Formation energy, volume per atom and density of crystals of four elements

The rows hold 7 crystals of four elements. Their formation energy, volume per atom and density are calculated values, obtained with PET-OMat-S+D3(BJ) in UPET. Mean atomic mass comes from the formula alone, not from the calculations.

| crystal | structure | mean atomic mass (u) | formation energy (eV/atom) | volume per atom (Å³) | density (g/cm³) |
|---|---|---|---|---|---|
| Mg2SiSnN4 | I-4 | 31.4 | -0.8979 | 12.206 | 4.28 |
| Sr6AlInN6 | P-6 | 53.7 | -0.7703 | 19.650 | 4.54 |
| AlGaIn2Se6 | Cm | 80.0 | -0.5635 | 26.502 | 5.01 |
| CdHgSeS | R3m | 106.0 | -0.3942 | 27.288 | 6.45 |
| ScAlInN3 | Imm2 | 38.1 | -1.0061 | 10.796 | 5.86 |
| GaInTeSe | Pm | 97.8 | -0.3804 | 29.550 | 5.49 |
| Li3AlGa2S6 | C2 | 31.6 | -1.0204 | 18.562 | 2.83 |

At the top for formation energy stands GaInTeSe, with -0.3804 eV/atom. At the bottom stands Li3AlGa2S6, with -1.0204 eV/atom. Crystals with a larger volume per atom tend to have a higher formation energy. One exception is Li3AlGa2S6. Its volume per atom is larger than that of Mg2SiSnN4, 18.562 Å³ against 12.206 Å³. Yet its formation energy is lower, -1.0204 eV/atom against -0.8979 eV/atom. Averaged over the 3 crystals that contain selenium, the formation energy is -0.4460 eV/atom. Over all other crystals it is -0.9237 eV/atom.